## Computed mean nearest-neighbour distance and density of crystals that contain arsenic

This table collects calculated mean nearest-neighbour distance and density for 8 crystals that contain arsenic. The method throughout is PET-OMat-S, and the program is UPET 0.3.1. Unlike the other columns, the mean atomic mass was not calculated but simply taken from the formula.

```
crystal     structure  mean nearest-neighbour distance (Å)  mean atomic mass (u)  density (g/cm³)
K4ZnAs2        C222_1                                 2.96                  53.1             2.54
AlFeAsN          P3m1                                 2.05                  42.9             4.52
Ga2BAs2P         Imm2                                 2.20                  55.2             4.80
In2B2AsPN2         Pm                                 1.83                  48.1             5.45
AlIn5As6         Immm                                 2.88                  87.6             5.94
La2AsN         P4/mmm                                 2.91                  91.7             6.17
Hg2AsF          P-6m2                                 2.66                 123.8             8.33
TaNb3As2N2         Cm                                 2.36                  79.7             9.23
```

Broadly, the density follows the mean atomic mass: a higher mean atomic mass mostly goes with a higher density. La2AsN and TaNb3As2N2 show an exception. The mean atomic mass is higher for La2AsN (91.7 u, against 79.7 u for TaNb3As2N2), yet the density of La2AsN is lower: 6.17 g/cm³ against 9.23 g/cm³.

For La2AsN, the heavier atoms would by themselves give a higher density than for TaNb3As2N2. Its atoms, however, take up more room (24.7 Å³ per atom against 14.3 Å³), and this is what makes La2AsN the less dense of the two. Among these crystals the density is highest for TaNb3As2N2 and lowest for K4ZnAs2, with values of 9.23 g/cm³ and 2.54 g/cm³.